# Table of volume per atom and formation energy: crystals of three elements

The table below lists the volume per atom and formation energy of 8 crystals of three elements, which I calculated with PBEsol in the unnamed plane-wave code.

```
crystal	structure	volume per atom (Å³)	formation energy (eV/atom)
FePbO2	P4/mmm	13.74	-0.968
CdCu5O6	Cm	11.66	-0.533
Zn4Te3Se	P-43m	26.47	-0.451
Al5Ga3N8	Pm	10.81	-1.136
CaGaPt	Pnma	19.41	-0.906
LiZrC4	P-1	11.57	0.333
Pb2SeS	P4/nmm	27.09	-0.541
Ca2GeO4	P-3m1	13.73	-2.468
```

I get the highest formation energy for LiZrC4, at 0.333 eV/atom, and the lowest formation energy for Ca2GeO4, at -2.468 eV/atom. In this set, knowing the formation energy of a crystal tells me little about its volume per atom. Mean formation energy: -1.323 eV/atom for the 3 crystals that contain oxygen, -0.540 eV/atom for the others. CdCu5O6 and Pb2SeS have nearly the same formation energy (-0.533 eV/atom and -0.541 eV/atom) but clearly different volumes per atom: 11.66 Å³ and 27.09 Å³.